Listed here are the change in volume per atom, distance to the site's neighbours and substitution energy of 10 bismuth-doped crystals. Each value was computed with PBEsol in VASP 6.6.1.

| crystal | crystal structure | defect | change in volume (%) | mean distance to neighbours (Å) | substitution energy (eV) |
|---|---|---|---|---|---|
| MgPb2 | P-6m2 | Bi-doped, cell of 24 atoms | 0.23 | 3.3506 | 0.003 |
| Au2PbP2 | Cmcm | Bi-doped, cell of 30 atoms | 0.13 | 3.1751 | −0.024 |
| SnPbTe2 | P4/mmm | Bi-doped, cell of 32 atoms | −0.31 | 3.1596 | 1.126 |
| SnPbTeS | R3m | Bi-doped, cell of 28 atoms | 0.40 | 3.0090 | 0.726 |
| Mg8SiGe3 | Pm-3m | Bi-doped, cell of 24 atoms | 3.05 | 2.9430 | 0.532 |
| Cu2Sb | P4/nmm | Bi-doped, cell of 24 atoms | 1.14 | 2.8090 | 0.370 |
| ZnCu2SiSe4 | I-4 | Bi-doped, cell of 32 atoms | 3.46 | 2.7224 | 1.419 |
| Mg2SiSnN4 | I-4 | Bi-doped, cell of 32 atoms | 3.79 | 2.3664 | 5.137 |
| Zr3SiGe2N8 | Imm2 | Bi-doped, cell of 28 atoms | 2.67 | 2.3355 | 6.758 |
| InN | wurtzite | Bi-doped, cell of 36 atoms | 1.54 | 2.3007 | 1.867 |

Most pairs of crystals follow one pattern. The one with the higher substitution energy has the smaller distance to the site's neighbours. One exception is Bi-doped SnPbTe2 against Bi-doped Cu2Sb. Bi-doped SnPbTe2 has the higher substitution energy (1.126 eV against 0.370 eV), but its distance to the site's neighbours is larger: 3.1596 Å against 2.8090 Å. The mean substitution energy is 4.587 eV for the 3 crystals that contain nitrogen and 0.593 eV for the rest.

All defects here are neutral. The energies refer to exchange of atoms with the pure elements.